**Mean nearest-neighbour distance and effective hole mass for a set of crystals that contain boron**

The following 13 crystals that contain boron were calculated with PBE in GPAW, and the table gives their mean nearest-neighbour distance and effective hole mass.

| crystal | mean nearest-neighbour distance (Å) | hole mass (mₑ) |
|---|---|---|
| Ga3BAs4 (P-43m) | 2.29 | 0.109 |
| GaBP2 (P-4m2) | 2.13 | 0.243 |
| Li2AlBS4 (I-4) | 2.12 | 0.595 |
| AlB2AsP2 (P3m1) | 2.05 | 0.333 |
| AgBS2 (R3m) | 2.02 | 0.664 |
| ScBS3 (R-3c) | 1.98 | 0.571 |
| BP (zinc blende) | 1.97 | 0.282 |
| PbBIF4 (F-43m) | 1.96 | 1.496 |
| Y2Al5BN8 (P3m1) | 1.88 | 0.911 |
| AlBAsN (P3m1) | 1.80 | 0.316 |
| Ba3MgZn2B3O9F3 (R3) | 1.77 | 2.155 |
| AlGaB2N4 (Amm2) | 1.71 | 0.615 |
| SiPbB2O6 (R-3) | 1.55 | 1.530 |

In this table the mean nearest-neighbour distance is largest for Ga3BAs4 and smallest for SiPbB2O6, with values of 2.29 Å and 1.55 Å. There is a tendency for the mean nearest-neighbour distance to be smaller in crystals whose effective hole mass is larger, with some exceptions. AgBS2 and AlBAsN do not follow this tendency. AgBS2 has the larger effective hole mass (0.664 mₑ against 0.316 mₑ), but its mean nearest-neighbour distance (2.02 Å) is larger than that of AlBAsN (1.80 Å). One more exception is given by Li2AlBS4 and BP. Although the effective hole mass of Li2AlBS4 is larger (0.595 mₑ compared with 0.282 mₑ), the mean nearest-neighbour distance of Li2AlBS4 is larger (2.12 Å compared with 1.97 Å).